# Calculated bulk modulus, refractive index and shear modulus of crystals that contain arsenic

These are calculated values, not measured ones: bulk modulus, refractive index and shear modulus for 10 crystals that contain arsenic, computed with PBE using VASP 6.6.1. The mean atomic mass is given by the composition, so it does not come out of the calculations.

```
crystal           bulk modulus (GPa)  long-wavelength refractive index  shear modulus (GPa)  mean atomic mass (u)
ScAlAs2 (P3m1)                  58.2                               3.1                14.87                 55.45
Y2Mg3As4 (P-43m)                48.1                               2.9                15.50                 61.16
Li2BiAsO6 (R3)                  61.4                               2.1                26.17                 39.38
AlAsO3 (R3m)                   101.6                               2.0                42.19                 29.98
Al2AsP (R3m)                    74.6                               3.0                43.31                 39.96
Al2AsP (Cm)                     74.7                               3.0                43.35                 39.96
Al4AsP3 (Cm)                    78.7                               2.9                45.22                 34.47
CaNbAsO6 (P312)                104.3                               2.1                47.58                 33.77
B3SbAsP (P3m1)                 124.2                               3.2               111.47                 43.35
Li2TaAsO6 (P4/m)               163.1                               2.3               114.08                 36.57
```

There is a tendency for the mean atomic mass to be higher where the refractive index is higher. The trend breaks for Al2AsP (R3m) and Y2Mg3As4. Although Al2AsP (R3m) has the higher refractive index of the two (3.0 and 2.9), its mean atomic mass is lower, at 39.96 u against 61.16 u.

B3SbAsP has the highest refractive index in the table at 3.2, and AlAsO3 the lowest refractive index at 2.0. Of these crystals, 4 contain oxygen. Their mean refractive index is 2.1, while the others have a mean of 3.0.